Below you'll find 11 crystals that contain silicon with their minimum direct gaps. These are calculated values. The method was MS2, run in VASP. I took structures that had already been relaxed with PBEsol. The mean atomic mass is simply taken from the composition.

| crystal | structure | mean atomic mass (u) | minimum direct gap (eV) |
|---|---|---|---|
| TiSiO4 | C2 | 23.32 | 4.356 |
| Sc2Si2O7 | C2/m | 23.46 | 5.162 |
| HfSi2GeO8 | I-4m2 | 36.27 | 1.918 |
| HfSiO4 | Fmmm | 45.10 | 4.617 |
| Si3GeO8 | C2 | 23.74 | 5.209 |
| Sr2Ca2SiGe | Pmn2_1 | 59.35 | 0.625 |
| ScGaSi2O7 | C2 | 25.71 | 4.574 |
| HfSiO4 | Cmmm | 45.10 | 2.133 |
| HfTiSi2O8 | I-4m2 | 34.21 | 3.158 |
| BaSiN2 | Cmce | 48.36 | 3.307 |
| SiGe | zinc blende | 50.36 | 2.584 |

Crystals with a higher mean atomic mass mostly have a smaller minimum direct gap. It is a tendency, not a strict rule. Against this, BaSiN2 has a higher mean atomic mass than HfSi2GeO8 (48.36 u against 36.27 u). Its minimum direct gap, 3.307 eV, is larger than that of HfSi2GeO8, 1.918 eV. Another exception is HfSiO4 (Fmmm) compared with HfTiSi2O8. HfSiO4 (Fmmm) has the higher mean atomic mass, at 45.10 u against 34.21 u. Its minimum direct gap is nonetheless larger, at 4.617 eV against 3.158 eV for HfTiSi2O8. 8 crystals in the table contain oxygen. Their mean minimum direct gap is 3.891 eV, against 2.172 eV for the others.